**A table of formation energy, shear modulus and volume per atom for crystals that contain oxygen**

We calculated the formation energy, shear modulus and volume per atom of 8 crystals that contain oxygen with MACE-MPA-0, using MACE, and collect the results here.

```
crystal      structure  formation energy (eV/atom)  shear modulus (GPa)  volume per atom (Å³)
Na7LiB4O10          P1                      -2.225                 18.2                11.678
Lu4AlGa3O12         R3                      -2.968                 74.3                11.645
CdAs2O6          P-31m                      -1.418                 60.0                11.691
LuScAl2O6        Fm-3m                      -3.155                136.3                 9.696
CsSbH2O4          P2_1                      -1.454                  7.4                18.712
In2AgAuO4        P-6m2                      -1.153                 33.6                15.569
Li2TlCuO2         I4mm                      -1.254                 12.8                12.809
MgHf4ZnO10        Amm2                      -3.305                 57.5                13.662
```

- Crystals with a larger volume per atom mostly have a lower shear modulus, though the trend is not strict.
- One exception is In2AgAuO4, with a volume per atom of 15.569 Å³ and a shear modulus of 33.6 GPa, compared with Li2TlCuO2, with a volume per atom of 12.809 Å³ and a shear modulus of 12.8 GPa. Its volume per atom is larger, but its shear modulus is higher.
- A second exception is MgHf4ZnO10 against Na7LiB4O10: MgHf4ZnO10 has the larger volume per atom (13.662 Å³ against 11.678 Å³), yet its shear modulus of 57.5 GPa is higher than the 18.2 GPa of Na7LiB4O10.
- In this table, LuScAl2O6 has the highest shear modulus, at 136.3 GPa, and CsSbH2O4 the lowest, at 7.4 GPa.